The table below lists the Fermi velocity and density of states near the Fermi level of 9 crystals with the rock-salt structure, as I calculated them with LDA in GPAW 26.7.0. The structures used here were relaxed beforehand with r2SCAN. The column with the mean atomic mass is taken from the formula, not from the calculations.

```
crystal,mean Fermi velocity (×10⁵ m/s),mean atomic mass (u),DOS within 0.2 eV of the Fermi level (states/eV per atom)
SiC,4.836,20.0,0.152
ZrC,5.548,51.6,0.157
CdO,2.306,64.2,0.244
ZnS,3.688,48.7,0.280
TaC,9.597,96.5,0.311
CdSe,4.162,95.7,0.364
GaP,8.375,50.3,0.538
InAs,8.410,94.9,0.594
InSb,9.959,118.3,0.643
```

No crystal here has a density of states near the Fermi level above that of InSb (0.643 states/eV per atom) or below that of SiC (0.152 states/eV per atom). As a rule, the density of states near the Fermi level and the mean atomic mass rise together in this table, though not in every case. The tendency does not hold for ZnS and ZrC. The density of states near the Fermi level of ZnS is higher (0.280 states/eV per atom against 0.157 states/eV per atom), but its mean atomic mass (48.7 u) is lower than that of ZrC (51.6 u). Separating out the 3 crystals that contain carbon gives a mean density of states near the Fermi level of 0.207 states/eV per atom for them and 0.444 states/eV per atom for the rest.